Maximum zone-centre phonon frequency without LO shift, density, formation energy and shear modulus across crystals that contain aluminium

The table lists the maximum zone-centre phonon frequency without LO shift, density, formation energy and shear modulus of 15 crystals that contain aluminium, which we calculate with SevenNet-l3i5 in SevenNet.

| crystal | max. phonon at Γ, no LO shift (cm⁻¹) | density (g/cm³) | formation energy (eV/atom) | shear modulus (GPa) |
|---|---|---|---|---|
| AlGaCu2O4 (C2/m) | 722.24 | 5.54 | -1.7012 | 62 |
| Mg3Al2O6 (R3m) | 703.30 | 3.12 | -2.7423 | 54 |
| ScAlCu2O4 (C2/m) | 695.81 | 4.69 | -2.1788 | 54 |
| LaAl2BiO6 (P4/mmm) | 681.18 | 7.51 | -2.6637 | 110 |
| YSc6AlN8 (Pm) | 680.78 | 4.43 | -1.7537 | 81 |
| Rb6ScAlO6 (Cm) | 667.85 | 3.75 | -1.9559 | 10 |
| Na2AlGaO4 (C2/m) | 574.92 | 4.19 | -2.1669 | 77 |
| Al2Mo4CN (P-3m1) | 567.51 | 7.26 | -0.2585 | 57 |
| AlGaPN (Pmc2_1) | 565.84 | 3.87 | -0.5403 | 34 |
| Al2TeSeS (Cc) | 426.56 | 3.43 | -0.8105 | 14 |
| Al8Co6CuPt (Pmmm) | 394.30 | 7.03 | -0.6451 | 60 |
| CaAl2Ga2 (C2/m) | 364.05 | 3.69 | -0.3059 | 12 |
| MnAlCoCu (P4mm) | 362.74 | 6.94 | -0.1822 | 56 |
| Al4SbAs3 (Amm2) | 345.73 | 3.70 | -0.3885 | 28 |
| AlGa2As3 (P3m1) | 338.44 | 4.55 | -0.4014 | 30 |

Of all crystals listed, LaAl2BiO6 shows the highest shear modulus, at 110 GPa, while Rb6ScAlO6 shows the lowest, at 10 GPa. The data show a broad trend in which the shear modulus is higher where the density is higher. The tendency does not hold for Rb6ScAlO6 and Mg3Al2O6. With a density of 3.75 g/cm³, Rb6ScAlO6 exceeds Mg3Al2O6 (3.12 g/cm³) in this respect, but its shear modulus of 10 GPa is lower than that of Mg3Al2O6, which is 54 GPa. Another exception involves Al2Mo4CN and YSc6AlN8. The density of Al2Mo4CN is higher, at 7.26 g/cm³ compared with 4.43 g/cm³, but its shear modulus of 57 GPa is lower than the 81 GPa of YSc6AlN8.